Volume per atom and Fermi velocity in a set of elemental crystals

The table below lists the volume per atom and Fermi velocity of 13 elemental crystals, calculated with PBEsol+SOC in VASP.

| crystal | structure | volume per atom (Å³) | mean Fermi velocity (×10⁵ m/s) |
|---|---|---|---|
| Sn | I4/mmm | 26.4 | 15.3 |
| Ag | fcc | 16.6 | 14.1 |
| Ag | bcc | 16.7 | 13.6 |
| Pb | fcc | 30.1 | 13.4 |
| Bi | fcc | 30.9 | 11.7 |
| Cu | fcc | 11.4 | 11.0 |
| Mo | bcc | 15.3 | 8.1 |
| K | bcc | 70.8 | 8.1 |
| Ru | hcp | 13.3 | 6.5 |
| Mo | fcc | 15.6 | 5.5 |
| Zr | bcc | 21.8 | 4.2 |
| Hf | bcc | 21.1 | 4.0 |
| Zr | hcp | 22.5 | 3.3 |

Among the entries, K has the largest volume per atom, at 70.8 Å³, and Cu has the smallest volume per atom, at 11.4 Å³. Within this set, the volume per atom shows no evident dependence on the Fermi velocity.